# Table of formation energy and band gap for crystals of space group C2

Calculated values of formation energy and band gap are tabulated for 10 crystals of space group C2. The method is r2SCAN+D3(BJ)-ATM and the unnamed program. Not every crystal here need be one that can be made, since some exist only on paper, and the calculations do not settle this.

| crystal | formation energy (eV/atom) | band gap (eV) |
|---|---|---|
| Li2In2SeS3 | −1.1546 | 2.53 |
| Li3AlGa2S6 | −1.1193 | 2.31 |
| P4S3O3 | −0.8256 | 2.31 |
| In2Au2SeS3 | −0.4719 | 1.67 |
| Mg2Cd2HgTe5 | −0.6603 | 1.56 |
| Mg2Cd2HgSe5 | −0.9255 | 1.51 |
| In2Ag2SeS3 | −0.5939 | 0.74 |
| In2Cu2SeS3 | −0.6526 | 0.32 |
| Ti3MoSi2C6 | −0.0660 | 0.00 |
| HfTiSi3Ge | −0.4824 | 0.00 |

The band gap tends to fall as the formation energy rises. In2Au2SeS3 and In2Cu2SeS3 go against this: In2Au2SeS3 has the higher formation energy (−0.4719 eV/atom against −0.6526 eV/atom), yet its band gap is larger (1.67 eV against 0.32 eV).